Calculated values of band gap and effective hole mass for 13 crystals of space group Cm that contain germanium follow. Method: r2SCAN. Program: VASP. Geometries come from a prior relaxation with PBEsol.

```
crystal,band gap (eV),hole mass (mₑ)
Si5Ge7,0.449,0.156
Si4Ge5Sn,0.528,0.140
Si3GeC4,2.651,0.630
Ge2Bi2Te4Se,0.372,0.102
Li4SiGeO6,4.903,2.589
Ge5Te4S,0.472,0.056
SiGe3Sn2N8,1.558,0.887
In2SiGeO7,3.153,1.905
Si9Ge,0.759,0.211
Si6GeSn5,0.352,0.121
Si3Ge3SnC,0.384,0.194
Ge3PbS4,0.670,0.327
Si3GeSn2,0.377,0.122
```

Of these crystals, Li4SiGeO6 has the largest band gap, at 4.903 eV, and Si6GeSn5 the smallest band gap, at 0.352 eV. The effective hole mass mostly follows the band gap, being larger in crystals whose band gap is larger. Ge5Te4S and Si3GeSn2 run against the tendency. Ge5Te4S has the larger band gap, 0.472 eV against 0.377 eV, yet the smaller effective hole mass, 0.056 mₑ against 0.122 mₑ. Another exception concerns Si4Ge5Sn, whose band gap of 0.528 eV is larger than the 0.384 eV of Si3Ge3SnC, but whose effective hole mass of 0.140 mₑ is smaller than the 0.194 mₑ of Si3Ge3SnC.